Table contents: lattice parameter a and density of 20 crystals of space group Im-3m that contain arsenic, from PBE calculations performed with VASP.

```
crystal,a (Å),density (g/cm³)
Si6As,7.11,2.25
Ca3As,6.53,2.32
Al4As,6.00,2.81
Sc3As,5.74,3.68
Si3As,5.15,3.86
YAs4,6.42,4.88
As4S,6.00,5.10
As,5.20,5.25
AsSe4,6.27,5.27
GaAs4,6.07,5.49
B3As4,5.82,5.60
ZrB3As4,6.21,5.88
Sn4As,6.76,5.90
As4Te3,7.09,6.37
InAs3,5.60,6.41
In3As,5.97,6.53
HfAs3,5.54,7.86
Pb4As,7.05,8.57
Ta3As4,6.38,10.75
Pt4As,5.67,15.62
```

Density and lattice parameter a show no systematic correlation here. The largest lattice parameter a is found for Si6As, the smallest lattice parameter a for Si3As.